### A table of crystals of three elements with their maximum atomic spin moments

The values in the table were not taken from experiment but calculated with PBE in SIESTA: they gave the maximum atomic spin moments of 8 crystals of three elements. We obtained the mean atomic mass from the formula of each crystal, not from the calculations.

| crystal | max. spin moment of an atom (μB) | mean atomic mass (u) |
|---|---|---|
| MgCoO2 (R-3m) | 2.58 | 28.8 |
| Mn3FeSi4 (R3) | 0.95 | 41.6 |
| MnNiP (Pnma) | 2.35 | 48.2 |
| Fe4CoNi2 (R-3m) | 2.77 | 57.1 |
| FeCo6Ni7 (P4/mmm) | 2.86 | 58.6 |
| NbCo4Mo (F-43m) | 0.81 | 70.8 |
| Fe2CoPt (Immm) | 2.83 | 91.4 |
| CoIrMo6 (Pm-3) | 1.27 | 103.4 |

At one end of the range stood FeCo6Ni7, with a maximum atomic spin moment of 2.86 μB, the largest maximum atomic spin moment in the table. At the other end stood NbCo4Mo, with 0.81 μB. The maximum atomic spin moment did not follow the mean atomic mass in any clear way here. Taking only the 3 crystals that contain nickel, we obtained a mean maximum atomic spin moment of 2.66 μB, compared with 1.69 μB for all others.